### Films that contain oxygen and their calculated electron affinity and ionisation energy

The table below lists the electron affinity and ionisation energy of 8 films that contain oxygen, which we calculate with PBE in GPAW.

| crystal | crystal structure | film | electron affinity (eV) | ionisation energy (eV) |
|---|---|---|---|---|
| ZrHfO4(100) | Pmmn | 7.2 Å | 2.36 | 5.9 |
| ZnO(110) | – | 10 Å, Zn at the surface | 4.85 | 6.0 |
| ZrSO(001) | P2_13 | 5.7 Å | 3.22 | 5.5 |
| InCuO2(11-20) | R3m | 5.2 Å | 4.52 | 4.6 |
| NbNO(110) | I4_1md | 4.2 Å | 4.49 | 5.5 |
| MnZnTeO(11-20) | P3m1 | 3.9 Å | 3.40 | 4.3 |
| RhAgO2(11-20) | R-3m | 9.3 Å | 4.40 | 4.5 |
| SiO2(100) | – | 13 Å, O at the surface | 3.87 | 8.3 |

- SiO2(100) has the highest ionisation energy in the table, 8.3 eV, and MnZnTeO(11-20) has the lowest, 4.3 eV.
- Across the table, the ionisation energy gives no clear indication of the electron affinity.
- The ionisation energy hardly separates ZrHfO4(100) (5.9 eV) from ZnO(110) (6.0 eV), yet their electron affinity does: 2.36 eV against 4.85 eV.